Calculations with r2SCAN+rVV10 in the unnamed code have now been completed for 7 crystals of space group P2_1/m, and the table presents the resulting effective electron mass and density.

<table>
<tr><th>crystal</th><th>electron mass (mₑ)</th><th>density (g/cm³)</th></tr>
<tr><td>TiS3</td><td>0.9</td><td>3.2</td></tr>
<tr><td>Ge2SeS</td><td>0.3</td><td>4.8</td></tr>
<tr><td>MoO3</td><td>1.1</td><td>4.8</td></tr>
<tr><td>ZnSnO2</td><td>0.4</td><td>6.1</td></tr>
<tr><td>WMoO6</td><td>0.6</td><td>6.3</td></tr>
<tr><td>PbSeO3</td><td>0.5</td><td>7.1</td></tr>
<tr><td>Th2BrN2Cl</td><td>0.7</td><td>8.3</td></tr>
</table>

No clear relation between density and effective electron mass is apparent in this table. The values of density are bounded by those of Th2BrN2Cl and TiS3, at 8.3 g/cm³ and 3.2 g/cm³ respectively.